Distance to the site's neighbours and change in volume per atom for a set of point defects in crystals that contain arsenic

Each row gives one of 8 point defects in crystals that contain arsenic. The columns hold the distance to the site's neighbours and change in volume per atom, as calculated with PBE in VASP 6.6.1.

| crystal | crystal structure | defect | mean distance to neighbours (Å) | change in volume (%) |
|---|---|---|---|---|
| Al5GaAs6 | Pmm2 | 10% Mg | 2.5902 | 1.3 |
| NaAlAsI | Fmmm | 12.5% Se, +1% biaxial strain in the (010) plane | 2.4893 | -0.8 |
| Ga2AsN | P3m1 | 12.5% Ge | 2.4131 | -0.4 |
| Ga2AsP | R3m | 14.3% S | 2.5083 | 1.4 |
| Al5SbAs3P | R3m | C-doped, cell of 40 atoms | 2.0438 | -3.6 |
| Al2In3AsP4 | Cm | Hg-doped, cell of 30 atoms | 2.5700 | -0.2 |
| Al3Ga3SbAs5 | P3m1 | 16.7% Ge | 2.5639 | 0.9 |
| Cu3AsSe4 | I-42m | 8.33% Zn | 2.5035 | 1.2 |

Al5GaAs6 with 10% Mg has the largest distance to the site's neighbours in the table, at 2.5902 Å. C-doped Al5SbAs3P has the smallest, at 2.0438 Å. In this table, the distance to the site's neighbours tends to be larger where the change in volume per atom is larger. Ga2AsP with 14.3% S has a larger change in volume per atom than Hg-doped Al2In3AsP4, at 1.4 % against -0.2 %. Yet its distance to the site's neighbours is smaller, at 2.5083 Å against 2.5700 Å.